For 8 point defects in crystals that contain iron we tabulate the defect formation energy and maximum atomic spin moment. These are computed results, obtained with LDA using Quantum ESPRESSO 7.5.

| crystal | crystal structure | defect | defect formation energy (eV) | max. spin moment of an atom (μB) |
|---|---|---|---|---|
| Li3FeF6 | P-31m | Li vacancy (site 1 of 2), cell of 29 atoms | 5.307 | 3.5 |
| Fe4Co3Pd | Im-3m | Co vacancy, cell of 31 atoms | 1.633 | 2.7 |
| FeNi3 | Cu3Au type | Ni vacancy, cell of 31 atoms | 1.845 | 2.8 |
| Li6FeNiN4 | I222 | H interstitial, cell of 25 atoms | 0.368 | 1.9 |
| MnFe | CsCl type | Fe-on-Mn antisite, cell of 32 atoms | 0.059 | 2.0 |
| MnFeCoSi | F-43m | Mn-on-Co antisite, cell of 32 atoms | 0.058 | 2.3 |
| FeNi3Pt4 | P-4m2 | Fe vacancy, cell of 31 atoms | 1.600 | 3.0 |
| Sr2FeCoO6 | Fm-3m | Fe-on-Co antisite, cell of 40 atoms | −1.425 | 2.4 |

The maximum atomic spin moment and the defect formation energy tend to rise together: a larger maximum atomic spin moment mostly goes with a higher defect formation energy. Compare the Fe-on-Co antisite in Sr2FeCoO6 with the H interstitial in Li6FeNiN4. The maximum atomic spin moment is 2.4 μB for the Fe-on-Co antisite in Sr2FeCoO6 and 1.9 μB for the H interstitial in Li6FeNiN4, so the Fe-on-Co antisite in Sr2FeCoO6 has the larger maximum atomic spin moment, but its defect formation energy is lower: −1.425 eV against 0.368 eV. The largest maximum atomic spin moment in the table belongs to the Li vacancy in Li3FeF6, at 3.5 μB, and the smallest to the H interstitial in Li6FeNiN4, at 1.9 μB.